## Elastic constant C13, bulk modulus and lattice parameter a of crystals with the wurtzite structure

For 7 crystals with the wurtzite structure, the elastic constant C13, bulk modulus and lattice parameter a were calculated at the r2SCAN+rVV10 level using VASP 6.6.1. The results are collected in the following table.

```
crystal  C13 (GPa)  bulk modulus (GPa)  a (Å)
HgTe            28                42.3  4.615
InSb            23                45.2  4.603
HgSe            39                52.5  4.354
CdSe            40                54.2  4.326
InAs            32                59.7  4.293
InP             38                70.6  4.153
InN             94               142.4  3.543
```

Crystals with a higher bulk modulus tend to have a higher elastic constant C13 as well. The trend does not hold for every pair. InAs has the higher bulk modulus (59.7 GPa against 52.5 GPa), yet its elastic constant C13 is lower than that of HgSe (32 GPa against 39 GPa).

The tendency fails for InP and CdSe too. Although the bulk modulus of InP, 70.6 GPa, is higher than that of CdSe, 54.2 GPa, the elastic constant C13 of InP, 38 GPa, is lower than that of CdSe, 40 GPa. At one end of the elastic constant C13 range stands InN with 94 GPa. At the other end stands InSb with 23 GPa.